**Bulk modulus, Drude plasma energy and product of resistivity and mean free path of elemental crystals**

Each of the 14 elemental crystals in this table has its bulk modulus, Drude plasma energy and product of resistivity and mean free path given, calculated with PBEsol in ABINIT.

| crystal | bulk modulus (GPa) | Drude plasma energy (eV) | resistivity × mean free path (×10⁻¹⁶ Ω m²) |
|---|---|---|---|
| Rb (bcc) | 3 | 3.8 | 24.87 |
| K (bcc) | 4 | 4.2 | 21.75 |
| Li (bcc) | 14 | 6.7 | 9.42 |
| Ca (fcc) | 18 | 4.1 | 11.90 |
| Al (hcp) | 80 | 12.8 | 4.76 |
| Zr (fcc) | 96 | 6.9 | 5.69 |
| Ag (fcc) | 118 | 9.2 | 8.33 |
| Cu (fcc) | 170 | 9.0 | 6.50 |
| Au (fcc) | 177 | 8.9 | 8.35 |
| Pd (fcc) | 204 | 7.5 | 4.08 |
| Ta (bcc) | 207 | 9.1 | 4.13 |
| Pt (fcc) | 290 | 8.9 | 3.44 |
| Rh (fcc) | 292 | 10.2 | 3.23 |
| Ir (fcc) | 391 | 10.7 | 3.69 |

Crystals with a higher bulk modulus mostly have a smaller product of resistivity and mean free path. Au and Al go against this. Au has the higher bulk modulus, 177 GPa to 80 GPa, while its product of resistivity and mean free path of 8.35 ×10⁻¹⁶ Ω m² is larger than the 4.76 ×10⁻¹⁶ Ω m² of Al. The bulk modulus ranges from 3 GPa for Rb up to 391 GPa for Ir. The 9 crystals that have the fcc structure have a mean bulk modulus of 195 GPa. The others average 62 GPa.